# Lattice parameter a, Young's modulus, longitudinal speed of sound and net spin moment per atom for crystals of the Cu3Au type

The table lists 8 crystals of the Cu3Au type. For each, it gives the lattice parameter a, Young's modulus, longitudinal speed of sound and net spin moment per atom. The values were calculated with PBE in VASP.

```
crystal  a (Å)  Young's modulus (GPa)  longitudinal speed of sound (km/s)  net moment per atom (μB)
AlNi3    3.566                    222                                6.29                       0.2
Co3Rh    3.624                    245                                5.78                       1.5
NbNi3    3.683                     93                                5.23                       0.2
Co3Au    3.702                    234                                4.97                       1.3
Fe3Sn    3.812                    153                                4.87                       1.7
VPd3     3.897                    216                                5.29                       0.3
MnPd3    3.921                    156                                4.70                       1.1
GdTl3    4.806                     44                                2.39                       1.8
```

- The lattice parameter a ranged from 3.566 Å for AlNi3 to 4.806 Å for GdTl3.
- We saw a tendency in the table. Where the longitudinal speed of sound was higher, the lattice parameter a was mostly smaller.
- VPd3 went against this. Its longitudinal speed of sound was higher than that of Co3Au (5.29 km/s against 4.97 km/s). Yet its lattice parameter a was larger: 3.897 Å against 3.702 Å.